### Calculated values of volume per atom, shear modulus and minimum optical phonon frequency for crystals of space group P2/m

The table lists 8 crystals of space group P2/m together with their volume per atom, shear modulus and minimum optical phonon frequency, calculated with PBE in the unnamed plane-wave code. The mean atomic mass given in the table is not a result of the calculations but follows directly from the chemical formula.

| crystal | volume per atom (Å³) | shear modulus (GPa) | min. optical phonon at Γ (cm⁻¹) | mean atomic mass (u) |
|---|---|---|---|---|
| KLaZrTiO6 | 13.27 | 93 | -264 | 41.31 |
| BaMgCd4Sb4 | 30.45 | 12 | -39 | 109.83 |
| Y4As3F3 | 23.54 | 22 | 31 | 63.74 |
| BaCaCd4Sb4 | 31.47 | 18 | 40 | 111.41 |
| BaSrCd4Sb4 | 32.39 | 17 | 40 | 116.16 |
| TaW3O8 | 11.43 | 137 | 91 | 71.71 |
| ReW3 | 15.85 | 146 | 104 | 184.43 |
| NbVW2 | 15.90 | 77 | 139 | 127.88 |

Crystals with a higher mean atomic mass tend to have a higher minimum optical phonon frequency as well. The tendency does not hold for BaCaCd4Sb4 and TaW3O8. With a mean atomic mass of 111.41 u, BaCaCd4Sb4 exceeds TaW3O8 (71.71 u), but the minimum optical phonon frequency of BaCaCd4Sb4, 40 cm⁻¹, is lower than that of TaW3O8, 91 cm⁻¹. The table reports imaginary phonon frequencies with a negative sign. A structure for which such a frequency appears is not stable in the form given.